This table shows the band gap, volume per atom and density of 11 crystals of space group Cm that contain phosphorus. None of the values is measured: all were calculated in CP2K with PBE.

| crystal | band gap (eV) | volume per atom (Å³) | density (g/cm³) |
|---|---|---|---|
| AlIn4Sb2P3 | 0.000 | 28.934 | 4.72 |
| Al3Sb2P | 0.773 | 26.776 | 3.67 |
| GaInP2 | 0.737 | 23.731 | 4.31 |
| Ga2AsP | 0.685 | 22.463 | 4.53 |
| Ga4AsP3 | 1.024 | 21.696 | 4.27 |
| AlGa3AsP3 | 1.306 | 21.682 | 3.87 |
| Al5GaAsP5 | 1.619 | 21.370 | 2.81 |
| Si2SnPbAs2P2 | 0.000 | 20.529 | 6.00 |
| In5BP3N3 | 0.000 | 18.989 | 5.25 |
| Ta2W2Mo2As5P | 0.000 | 16.568 | 11.08 |
| TaNb2AsP2 | 0.000 | 16.543 | 8.43 |

There is a tendency in the table for the band gap to be smaller where the density is higher. An exception is Ga4AsP3. Its density (4.27 g/cm³) is higher than that of Al3Sb2P (3.67 g/cm³), while its band gap (1.024 eV) is larger than that of Al3Sb2P (0.773 eV).

As a rule, PBE underestimates band gaps compared with measurement.